**Calculated formation energy and density of states near the Fermi level of crystals that contain boron**

The table lists the formation energy and density of states near the Fermi level of 12 crystals that contain boron, calculated with r2SCAN+D3(BJ) in VASP 6.6.1.

| crystal | structure | formation energy (eV/atom) | DOS within 0.2 eV of the Fermi level (states/eV per atom) |
|---|---|---|---|
| BSbP2 | P3m1 | 0.23 | 0.3 |
| Al3BSb2N2 | Pm | −0.36 | 0.2 |
| Ga3BSb2N2 | Pm | −0.16 | 0.2 |
| B2SbN | Cmm2 | 0.61 | 0.2 |
| NbBSe | R-3m | −0.93 | 0.2 |
| In3BSb2N2 | Pm | −0.07 | 0.2 |
| GaB3P2N2 | Cm | −0.30 | 0.1 |
| InB3P2N2 | Cm | −0.19 | 0.1 |
| GaB2PN2 | P3m1 | −0.68 | 0.1 |
| AlB2PN2 | P3m1 | −0.71 | 0.1 |
| AlB3SbN3 | Pmm2 | −0.06 | 0.1 |
| GaBSbN | P-6m2 | 0.60 | 0.1 |

The formation energy ranges from −0.93 eV/atom for NbBSe to 0.61 eV/atom for B2SbN. Sorting by the density of states near the Fermi level does not give any clear pattern in the formation energy. Mean formation energy: 0.11 eV/atom for the 7 crystals that contain antimony, −0.56 eV/atom for the rest. Along Al3BSb2N2 −0.36 eV/atom, Ga3BSb2N2 −0.16 eV/atom, In3BSb2N2 −0.07 eV/atom, the formation energy grows at each step as one element is replaced by the next in its group.